We calculated the change in volume per atom and distance to the site's neighbours of 16 point defects in crystals that contain iron with EAM in LAMMPS 22 Jul 2025. The results are collected in the table.

| crystal | crystal structure | defect | change in volume (%) | mean distance to neighbours (Å) |
|---|---|---|---|---|
| Fe3Co5Pd2 | P3m1 | 16.7% Al | 1.8 | 2.6947 |
| FeCoNiPd | Pmmm | 25% Ag | 2.9 | 2.6650 |
| FeCo3Pd2 | P3m1 | 16.7% Cu | 0.2 | 2.6581 |
| FePd | R-3m | 25% Ni | -3.2 | 2.6291 |
| FeNiPdPt | Pmmm | 25% Co | -1.3 | 2.5971 |
| FeCoNiPt | Pmmm | 12.5% Au, −1% biaxial strain in the (001) plane | 0.8 | 2.5797 |
| FeNiPt | P3m1 | 11.1% Cu | -1.3 | 2.5690 |
| Fe | bcc | Ag-doped, cell of 32 atoms | 1.3 | 2.5543 |
| Fe2NiPt | P4/mmm | 25% Co | 0.3 | 2.5540 |
| Fe5Ni4Pt | P2/m | 25% Cu | 0.9 | 2.5532 |
| FeNi6Pt | Fm-3m | Ag-doped, cell of 32 atoms | 1.8 | 2.5500 |
| FeNi3 | Cu3Au type | 11.1% Mo | 0.7 | 2.5496 |
| FeCo2 | P-3m1 | 11.1% Pt | 0.5 | 2.5390 |
| FeNi | C2 | 8.33% Co | -0.3 | 2.5174 |
| TiFe2 | P6_3/mmc | 12.5% Mo | 3.6 | 2.5031 |
| Fe3Co | Pmma | 12.5% Ni | 0.1 | 2.4677 |

Among these crystals, the change in volume per atom is largest for TiFe2 with 12.5% Mo, at 3.6 %, and smallest for FePd with 25% Ni, at -3.2 %. A plot of the change in volume per atom against the distance to the site's neighbours would show no clear trend for this set.